# Minimum direct gap, ionisation energy and surface energy across a set of films with (010) faces

For this report, 6 films with (010) faces were studied. Their minimum direct gap, ionisation energy and surface energy, as calculated with PBEsol in the unnamed code, are shown in the table.

```
crystal	crystal structure	film	minimum direct gap (eV)	ionisation energy (eV)	surface energy (J/m²)
SnPb4TeSe4(010)	R3m	8.7 Å	0.809	4.59	0.348
Pb2TeSe(010)	C2/m	4.4 Å	1.340	4.75	0.254
La2ScInO6(010)	P2_1/c	8.5 Å	2.693	5.66	1.186
Li3AlGa2O6(010)	Cm	13.8 Å	1.667	5.96	0.789
ThZrTiO6(010)	Cm	7.8 Å	3.278	6.13	0.968
GaHO2(010)	Pnma	7.4 Å	2.584	6.70	1.367
```

The highest ionisation energy is found for GaHO2(010) and the lowest for SnPb4TeSe4(010), with values of 6.70 eV and 4.59 eV. On the whole, the ionisation energy tends to be higher where the surface energy is higher. SnPb4TeSe4(010) and Pb2TeSe(010) go against this tendency. SnPb4TeSe4(010) has the higher surface energy of the two (0.348 J/m² against 0.254 J/m²), but its ionisation energy (4.59 eV) is lower than that of Pb2TeSe(010) (4.75 eV).